## Results for crystals that contain selenium: maximum zone-centre phonon frequency without LO shift, formation energy and density

We start with 11 crystals that contain selenium. Their maximum zone-centre phonon frequency without LO shift, formation energy and density were calculated with PET-MAD-S 1.6 in UPET 0.3.1, and the table shows the results.

\begin{tabular}{lrrr}
\hline
crystal & max. phonon at Γ, no LO shift (cm⁻¹) & formation energy (eV/atom) & density (g/cm³) \\
\hline
Hg6SeS5 (P3m1) & 275 & -0.2283 & 7.5 \\
Cu3SeC (Amm2) & 583 & 0.5053 & 7.4 \\
LaPd3Se4 (Pm-3n) & 242 & -0.9942 & 7.3 \\
Ge8Te4Se3S (C2/m) & 176 & -0.0571 & 5.8 \\
GeSnTeSe (Pmm2) & 170 & -0.1773 & 5.7 \\
Zn2PbSeS2 (P3m1) & 312 & -0.7340 & 5.3 \\
AlGaIn2Se4 (I-42m) & 380 & -0.6926 & 5.1 \\
ScAgSe2 (I-42d) & 270 & -1.1318 & 4.7 \\
Mg3Hg2SeS4 (R3m) & 369 & -1.0702 & 4.6 \\
Mg5Cd3Se8 (P222) & 318 & -1.2064 & 4.2 \\
Mg3Te2Se (I-4m2) & 305 & -1.1977 & 3.6 \\
\hline
\end{tabular}

The formation energy follows the density fairly well here. In most pairs of crystals, the one with the higher density also has the higher formation energy. Look at Hg6SeS5 and Ge8Te4Se3S to see that the rule is not strict: Hg6SeS5 has a higher density (7.5 g/cm³ against 5.8 g/cm³), but a lower formation energy (-0.2283 eV/atom against -0.0571 eV/atom).